### Comparison of volume per atom and Young's modulus across crystals that contain oxygen

For 8 crystals that contain oxygen, the volume per atom and Young's modulus were calculated with MACE-MPA-0 in MACE 0.3.16. The results follow.

```
crystal      structure  volume per atom (Å³)  Young's modulus (GPa)
RbK2AuO         P4/mmm                  30.9                     26
KLi2AuO2            P1                  16.0                     32
HfTi2Pb3O9        P4mm                  14.4                     60
SiGe3C2S2O2         P1                  17.3                     76
Cu2ReMoO6          R-3                  11.2                    128
TaRuPb2O6       P4/mmm                  13.4                    150
Ba3HfSn2O9        Cmmm                  14.7                    215
HfV3O8            Immm                  11.0                    238
```

Where the volume per atom is larger, the Young's modulus is mostly lower. An exception is Ba3HfSn2O9. With a larger volume per atom than Cu2ReMoO6 (14.7 Å³ and 11.2 Å³), it has the higher Young's modulus (215 GPa and 128 GPa). The highest Young's modulus in the table belongs to HfV3O8 (238 GPa), the lowest to RbK2AuO (26 GPa).